Minimum direct gaps for a set of crystals of space group R-3m that contain nitrogen

This table summarises the minimum direct gaps of 14 crystals of space group R-3m that contain nitrogen. The values are not measured but were calculated with r2SCAN in VASP. The structures used here are those obtained from a previous relaxation with PBE. The column of mean atomic mass is obtained from the formula of each crystal rather than from the calculations.

```
crystal     mean atomic mass (u)  minimum direct gap (eV)
Sc3AlN4                    27.23                     1.94
Sc2Hf2InN5                 63.17                     1.04
Sc4AlN5                    27.68                     1.75
InAlN2                     42.45                     2.62
Sc5Ga2N7                   33.02                     1.77
YGaN2                      46.66                     2.19
Si5GeN8                    23.22                     2.87
Y2Hf2InN5                  71.96                     1.25
ZrSi5N8                    24.55                     2.11
ZrRuN2                     55.08                     0.99
Sc4GaN5                    31.96                     1.76
GaAl3N4                    25.84                     4.34
ScAl6InN8                  27.11                     2.66
Sc6AlN7                    28.20                     1.54
```

The minimum direct gap ranges from 0.99 eV for ZrRuN2 to 4.34 eV for GaAl3N4. In general, the minimum direct gap decreases as the mean atomic mass increases, although the correspondence is not strict. One departure concerns YGaN2 and Sc4AlN5. With a mean atomic mass of 46.66 u, YGaN2 exceeds Sc4AlN5 (27.68 u), while its minimum direct gap, at 2.19 eV, is larger than that of Sc4AlN5, at 1.75 eV.